## Computed density, density of states near the Fermi level and mean nearest-neighbour distance across crystals that contain iridium

For 12 crystals that contain iridium, the density, density of states near the Fermi level and mean nearest-neighbour distance were calculated with LDA, using VASP 6.6.1, and the results are collected in the table. Mean atomic masses were worked out from the formulas and do not depend on the method of calculation.

```
crystal                density (g/cm³)  DOS within 0.2 eV of the Fermi level (states/eV per atom)  mean atomic mass (u)  mean nearest-neighbour distance (Å)
ZrAgIr4 (F-43m)                  16.70                                                       1.10                 161.3                                 2.72
Ir3Ru7 (P-6m2)                   15.96                                                       0.82                 128.4                                 2.62
IrRu3 (Pmm2)                     15.47                                                       0.80                 123.9                                 2.63
InIrBi (half-Heusler)            12.78                                                       0.45                 172.0                                 2.79
IrB2 (P6_3/mmc)                  12.69                                                       0.39                  71.3                                 2.02
Ga3Au2Ir2Sn3 (Pm)                11.74                                                       0.28                 134.4                                 2.54
Al2RhIr (P4/mmm)                 11.11                                                       0.27                  87.3                                 2.56
Ir2Si2Ge (I4/mmm)                10.87                                                       0.37                 102.6                                 2.49
Ti3Ir (Pm-3n)                     9.41                                                       1.36                  84.0                                 2.53
Ti2PtIrSi4 (Pm)                   8.93                                                       0.43                  74.4                                 2.50
Al4Ir2Ru2Mo (P3m1)                8.88                                                       0.75                  87.8                                 2.47
NiIr2Si6 (P-3m1)                  7.83                                                       0.24                  68.0                                 2.38
```

No crystal here exceeds InIrBi in mean nearest-neighbour distance, which reaches 2.79 Å, and none falls below IrB2, which comes to 2.02 Å. As a rule, where the mean nearest-neighbour distance is larger, the mean atomic mass is higher too. The mean nearest-neighbour distance of IrRu3 is larger than that of Ga3Au2Ir2Sn3, 2.63 Å compared with 2.54 Å, and still its mean atomic mass is lower: 123.9 u for IrRu3, 134.4 u for Ga3Au2Ir2Sn3. With a mean nearest-neighbour distance of 2.54 Å for Ga3Au2Ir2Sn3 and 2.53 Å for Ti3Ir, the two crystals are almost alike in this respect, yet their mean atomic mass differs markedly, 134.4 u compared with 84.0 u.